Listed here are lattice parameter c, mean nearest-neighbour distance, band gap and formation energy for 11 crystals of space group R3 that contain chlorine. They were obtained from calculations with VASP 6.6.1 at the rev-vdW-DF2 level.

| crystal | c (Å) | mean nearest-neighbour distance (Å) | band gap (eV) | formation energy (eV/atom) |
|---|---|---|---|---|
| CrAlCl6 | 17.23 | 2.331 | 1.888 | -1.50 |
| VCrCl6 | 17.06 | 2.348 | 0.000 | -1.33 |
| LiTaAuCl6 | 17.42 | 2.428 | 0.000 | -1.20 |
| MnSnCl6 | 17.51 | 2.480 | 1.099 | -1.13 |
| MnPbCl6 | 15.96 | 2.351 | 1.179 | -1.11 |
| CrCoCl6 | 16.95 | 2.262 | 1.012 | -1.04 |
| CrRuCl6 | 16.97 | 2.344 | 0.000 | -0.96 |
| CrFeBr3Cl3 | 17.67 | 2.401 | 0.387 | -0.96 |
| CoSnCl6 | 17.34 | 2.419 | 0.000 | -0.93 |
| LiAuWCl6 | 17.10 | 2.397 | 0.000 | -0.92 |
| FeRuCl6 | 16.76 | 2.352 | 0.000 | -0.77 |

Crystals with a larger lattice parameter c tend to have a larger mean nearest-neighbour distance as well, though not in every case. A counterexample is CrAlCl6 against FeRuCl6: its lattice parameter c is larger (17.23 Å against 16.76 Å), but its mean nearest-neighbour distance of 2.331 Å is smaller than the 2.352 Å of FeRuCl6. A further exception is CrCoCl6. Its lattice parameter c is larger than that of MnPbCl6 (16.95 Å against 15.96 Å), yet its mean nearest-neighbour distance is smaller (2.262 Å against 2.351 Å). At the upper end of the lattice parameter c range is CrFeBr3Cl3 with 17.67 Å. At the lower end is MnPbCl6 with 15.96 Å.